For 11 crystals that contain oxygen, the minimum direct gaps below were calculated with RPBE in VASP. The geometries come from an earlier relaxation with another method, PBE. The formula alone fixes the mean atomic mass, so it is not a result of the calculations.

```
crystal,mean atomic mass (u),minimum direct gap (eV)
Ba2LaTaO6 (R-3),69,3.8
HfZnO3 (Cm),58,3.2
ZrHfO4 (Pc),56,4.3
ZnO (zinc blende),41,0.7
TaAgO3 (C2/c),67,2.3
Ba2ZrTiO6 (Amm2),51,3.2
SrSnO3 (cubic perovskite),51,1.9
AgReO4 (I4_1/a),60,2.5
ScBiO3 (I4/mcm),60,1.3
ZrTiPb2O6 (Pmm2),65,2.4
SiO2 (rutile),20,4.9
```

No clear link between minimum direct gap and mean atomic mass appears in these data. SiO2 has the largest minimum direct gap in the table, 4.9 eV. ZnO has the smallest minimum direct gap, 0.7 eV.